Here are the gap between filled and empty levels and defect formation energy of 10 point defects in crystals that contain oxygen, as obtained from PBEsol calculations with CP2K 2026.2.

| crystal | crystal structure | defect | gap between filled and empty levels (eV) | defect formation energy (eV) |
|---|---|---|---|---|
| Li2SiO3 | Cmc2_1 | O vacancy (4-fold site), cell of 35 atoms | 3.9 | 5.64 |
| MgZnO2 | R-3m | Mg-on-Zn antisite, cell of 64 atoms | 2.5 | −2.83 |
| ZrHf2TiO8 | C2/m | Zr-on-Hf antisite, cell of 36 atoms | 2.5 | 0.72 |
| Hf2SiSnO8 | Immm | Sn-on-Hf antisite, cell of 36 atoms | 2.1 | 6.68 |
| Sc2GaInO6 | P-3m1 | Ga-on-Sc antisite, cell of 30 atoms | 2.0 | 3.87 |
| Li8TiO6 | P6_3cm | O vacancy (next to 6 Li and 1 Ti), cell of 29 atoms | 1.7 | 6.28 |
| La2O3 | P-3m1 | Cu interstitial, cell of 31 atoms | 0.0 | 4.31 |
| HfSiO4 | Cmmm | H interstitial, cell of 25 atoms | 0.0 | 0.76 |
| InCu7O4 | C2/m | Cu vacancy (site 4 of 4), cell of 23 atoms | 0.0 | 0.31 |
| Zr3GeO8 | Cmmm | H interstitial, cell of 25 atoms | 0.0 | 0.61 |

There is no clear trend between the gap between filled and empty levels and the defect formation energy here.

All defects here are neutral. Their energies refer to atoms exchanged with the pure elements.